# Defect formation energy and maximum shift of a host atom of point defects in crystals that contain hafnium

Below are 7 point defects in crystals that contain hafnium with their defect formation energy and maximum shift of a host atom. All values were calculated with PET-OMAD-S using UPET.

| crystal | crystal structure | defect | defect formation energy (eV) | max. shift of a host atom (Å) |
|---|---|---|---|---|
| HfTi3C2N2 | Pmmm | Hf vacancy, cell of 31 atoms | 6.8 | 0.1 |
| Hf3Ti3N4 | R32 | Ti interstitial, cell of 41 atoms | 5.0 | 1.6 |
| HfTi2CN2 | P3m1 | B interstitial, cell of 25 atoms | 3.2 | 0.5 |
| ZrHf | WC type | Hf vacancy, +3% biaxial strain in the (0001) plane, cell of 35 atoms | 2.3 | 0.1 |
| HfTiC2 | R-3m | Ti-on-Hf antisite, cell of 28 atoms | 0.2 | 0.1 |
| HfTa2NbC3 | R3m | Nb-on-Ta antisite (6-fold site), cell of 28 atoms | 0.2 | 0.0 |
| Hf4C3N | R-3m | N-on-C antisite (site 2 of 2), cell of 32 atoms | -2.3 | 0.0 |

Crystals with a larger maximum shift of a host atom mostly have a higher defect formation energy as well. The tendency fails for the B interstitial in HfTi2CN2 and the Hf vacancy in HfTi3C2N2. Although the B interstitial in HfTi2CN2 has the larger maximum shift of a host atom (0.5 Å against 0.1 Å), its defect formation energy is lower (3.2 eV against 6.8 eV).

Only neutral defects are considered, and atoms are taken from or given to the pure elements.